This table gives band gaps for 9 crystals of two elements. The values are not measured. They were calculated with B3LYP, using Quantum ESPRESSO. All structures had first been relaxed with PBEsol. The properties were then calculated with another method. Only the mean atomic mass does not come from the calculations. It is computed from the formula.

| crystal | structure | mean atomic mass (u) | band gap (eV) |
|---|---|---|---|
| BeF2 | P3_121 | 15.7 | 10.9 |
| CaO | rock salt | 28.0 | 5.7 |
| CdS | wurtzite | 72.2 | 2.5 |
| CdO | zinc blende | 64.2 | 1.2 |
| TiO2 | Fd-3m | 26.6 | 5.2 |
| ZrC | zinc blende | 51.6 | 1.4 |
| MgO | rock salt | 20.2 | 6.9 |
| MgS | rock salt | 28.2 | 4.3 |
| ZnO | zinc blende | 40.7 | 2.7 |

As a rule of thumb for this table, the larger the band gap, the lower the mean atomic mass. Not every pair of crystals follows it. Compare CaO and TiO2. CaO has the larger band gap, 5.7 eV against 5.2 eV. Its mean atomic mass, however, is higher: 28.0 u against 26.6 u.